### Films that contain cobalt: density of states near the Fermi level and work function

Below are the density of states near the Fermi level and work function of 12 films that contain cobalt. All values were calculated with WC using SIESTA. Before these calculations, we relaxed all structures with PBEsol.

```
crystal            crystal structure    film  DOS within 0.2 eV of the Fermi level (states/eV per atom)  work function (eV)
CoSi2(111)                  fluorite  18.4 Å                                                       0.48                 5.1
TaCo3(111)                Cu3Au type   6.2 Å                                                       1.75                 4.7
GaCo3(0001)                 P6_3/mmc   4.0 Å                                                       1.23                 4.7
AlCoCu(110)                     I4mm  10.0 Å                                                       0.79                 4.7
AlFeCo2(110)                 Heusler   6.0 Å                                                       0.81                 4.6
LaCo2As2(101)                 I4/mmm   3.7 Å                                                       0.94                 4.5
CaCoNiAs2(100)                 I-4m2   4.0 Å                                                       0.63                 4.5
AlCo(001)                      P2_13   9.1 Å                                                       1.20                 4.4
ZrCo2Si2(100)                 I4/mmm   7.4 Å                                                       1.01                 4.3
Mn2Fe2Co(110)                   C2/m  11.1 Å                                                       1.34                 4.1
BaCo2As2(101)                 I4/mmm   3.7 Å                                                       0.99                 4.0
Li2Mg4CoAu(11-20)               R-3m   6.8 Å                                                       0.62                 3.4
```

Across these crystals, the work function does not follow the density of states near the Fermi level in any obvious direction. Of the crystals in the table, CoSi2(111) has the largest work function, at 5.1 eV, and Li2Mg4CoAu(11-20) the smallest, at 3.4 eV.